Electronic permittivity, maximum zone-centre phonon frequency without LO shift, band gap and volume per atom of crystals that contain oxygen, calculated values

For 6 crystals that contain oxygen, the electronic permittivity, maximum zone-centre phonon frequency without LO shift, band gap and volume per atom were computed with LDA in VASP. The table shows them.

\begin{tabular}{lrrrrr}
\hline
crystal & structure & electronic relative permittivity & max. phonon at Γ, no LO shift (cm⁻¹) & band gap (eV) & volume per atom (Å³) \\
\hline
SiO2 & C222\_1 & 2.3 & 1254.76 & 5.5 & 14.742 \\
Li2SiO3 & Cmc2\_1 & 2.7 & 1031.29 & 5.4 & 9.409 \\
AlIn3O6 & R3 & 4.5 & 646.31 & 1.9 & 11.267 \\
ZrHfO4 & Cmmm & 5.0 & 801.79 & 3.6 & 12.294 \\
Ta2O5 & Cmmm & 5.5 & 874.74 & 2.1 & 13.602 \\
TiO2 & P4\_2/nmc & 8.2 & 701.57 & 2.3 & 9.337 \\
\hline
\end{tabular}

In most cases, the crystal with the larger band gap also has the higher maximum zone-centre phonon frequency without LO shift. An exception is ZrHfO4: its band gap is larger than that of Ta2O5 (3.6 eV against 2.1 eV), yet its maximum zone-centre phonon frequency without LO shift is lower (801.79 cm⁻¹ against 874.74 cm⁻¹). The band gap is largest for SiO2 (5.5 eV) and smallest for AlIn3O6 (1.9 eV).